## Crystals of space group Pnma: transverse speed of sound and Poisson's ratio

This table gives transverse speed of sound and Poisson's ratio for 16 crystals of space group Pnma, all values calculated with SevenNet-0 in SevenNet 0.13.0.

| crystal | transverse speed of sound (km/s) | Poisson's ratio |
|---|---|---|
| AlHO2 | 5.767 | 0.215 |
| ZnSiO3 | 4.673 | 0.274 |
| MgGeO3 | 4.470 | 0.271 |
| ScHO2 | 4.087 | 0.263 |
| CrHO2 | 3.912 | 0.313 |
| GaHO2 | 3.760 | 0.282 |
| LiScO2 | 3.731 | 0.301 |
| Ga2SiO5 | 3.705 | 0.298 |
| LiZnPO4 | 3.017 | 0.337 |
| In2SiO5 | 2.895 | 0.342 |
| LiZnF3 | 2.780 | 0.316 |
| NaFeAsO4 | 2.545 | 0.329 |
| Pd2Si | 1.674 | 0.427 |
| NaAgS | 1.663 | 0.297 |
| LiHgPO4 | 1.533 | 0.405 |
| TlPbBr3 | 0.855 | 0.359 |

Pd2Si has the highest Poisson's ratio in the table, at 0.427, and AlHO2 the lowest, at 0.215. A higher Poisson's ratio tends to go with a lower transverse speed of sound. LiZnPO4 departs from this: its Poisson's ratio is higher than that of NaAgS (0.337 against 0.297), yet its transverse speed of sound is higher (3.017 km/s against 1.663 km/s). For the 4 crystals that contain hydrogen, the mean Poisson's ratio is 0.268, against 0.330 for the others.